Using VASP at the r2SCAN level, we calculated the band gap and mean nearest-neighbour distance of 16 crystals of space group Cmc2_1 that contain nitrogen. The results are tabulated below. The calculations do not produce the mean atomic mass, which is determined by the formula of each crystal.

<table>
<tr><th>crystal</th><th>mean atomic mass (u)</th><th>band gap (eV)</th><th>mean nearest-neighbour distance (Å)</th></tr>
<tr><td>B3P2N</td><td>18.06</td><td>0.940</td><td>1.776</td></tr>
<tr><td>WMo2N3</td><td>69.63</td><td>0.000</td><td>2.166</td></tr>
<tr><td>Zr3N2O3</td><td>43.71</td><td>3.233</td><td>2.079</td></tr>
<tr><td>ZrW2N3</td><td>83.49</td><td>0.000</td><td>2.189</td></tr>
<tr><td>Ti2N2O</td><td>27.95</td><td>2.425</td><td>1.851</td></tr>
<tr><td>Ga3AsN2</td><td>52.02</td><td>1.733</td><td>2.054</td></tr>
<tr><td>AlGa2N3</td><td>34.74</td><td>3.178</td><td>1.905</td></tr>
<tr><td>LiSi2N3</td><td>17.52</td><td>5.745</td><td>1.767</td></tr>
<tr><td>ZrWMoN3</td><td>68.84</td><td>0.000</td><td>2.182</td></tr>
<tr><td>ZrMo2N3</td><td>54.19</td><td>0.000</td><td>2.176</td></tr>
<tr><td>ScIn2N3</td><td>52.77</td><td>1.899</td><td>2.123</td></tr>
<tr><td>Ge3N2O3</td><td>36.74</td><td>1.950</td><td>1.857</td></tr>
<tr><td>Hf3N2O3</td><td>76.44</td><td>3.763</td><td>2.052</td></tr>
<tr><td>Ga3As2N</td><td>62.17</td><td>1.120</td><td>2.136</td></tr>
<tr><td>AuSi2N3</td><td>49.19</td><td>2.053</td><td>1.812</td></tr>
<tr><td>CuSi2N3</td><td>26.96</td><td>3.020</td><td>1.762</td></tr>
</table>

On the whole, the mean nearest-neighbour distance tends to rise with the mean atomic mass. The tendency does not hold for Hf3N2O3 and ZrMo2N3. The mean atomic mass is 76.44 u for Hf3N2O3 and 54.19 u for ZrMo2N3, while the mean nearest-neighbour distance is 2.052 Å and 2.176 Å respectively, so the mean nearest-neighbour distance of Hf3N2O3 is smaller. AuSi2N3 and AlGa2N3 provide a further counter-example. The mean atomic mass is higher for AuSi2N3 than for AlGa2N3, at 49.19 u and 34.74 u respectively, whereas the mean nearest-neighbour distance of AuSi2N3 (1.812 Å) is smaller than that of AlGa2N3 (1.905 Å). The largest mean nearest-neighbour distance in the table belongs to ZrW2N3, at 2.189 Å, and the smallest to CuSi2N3, at 1.762 Å.